Screening of point defects in crystals that contain titanium by maximum gap near the Fermi level and distance to the site's neighbours

Using the unnamed code with PBE, we computed the maximum gap near the Fermi level and distance to the site's neighbours for a set of 14 point defects in crystals that contain titanium, listed in the table that follows.

```
crystal    crystal structure                      defect  max. gap near the Fermi level (eV)  mean distance to neighbours (Å)
TiSi2O6                   C2   F-doped, cell of 36 atoms                                3.52                             2.00
Hf2TiSnO8                 P2   H-doped, cell of 48 atoms                                3.17                             2.18
ZrTi3O8                 C222                    16.7% Ta                                2.49                             1.99
Ba2HfTiO6               Amm2   F-doped, cell of 40 atoms                                2.46                             2.25
TiO2                    Pbca  Sb-doped, cell of 48 atoms                                2.36                             2.02
Zr2HfTiO8                 Pm  Si-doped, cell of 48 atoms                                2.25                             2.04
HfTi3O8                 Immm                    11.1% Nb                                2.15                             2.00
BaSrTi2O6               P4mm  Pb-doped, cell of 40 atoms                                1.83                             2.85
SrTiO3                   R3m  Bi-doped, cell of 35 atoms                                1.35                             2.18
HfTiO4                    Cm  Pd-doped, cell of 48 atoms                                1.17                             2.05
TiSiC2                    Cm   N-doped, cell of 40 atoms                                1.05                             1.94
TiNiO3                   R-3  Al-doped, cell of 40 atoms                                0.96                             1.96
Ti3Sn3N8                 P-6                     4.17% C                                0.73                             2.01
TiCoO3                   R-3  Sn-doped, cell of 40 atoms                                0.31                             2.09
```

Sorting by distance to the site's neighbours leaves the maximum gap near the Fermi level without a clear pattern. Among these crystals, Pb-doped BaSrTi2O6 has the largest distance to the site's neighbours, at 2.85 Å, while N-doped TiSiC2 has the smallest distance to the site's neighbours, at 1.94 Å. The distance to the site's neighbours hardly separates HfTi3O8 with 11.1% Nb from Ti3Sn3N8 with 4.17% C (2.00 Å against 2.01 Å), while the maximum gap near the Fermi level does, at 2.15 eV and 0.73 eV.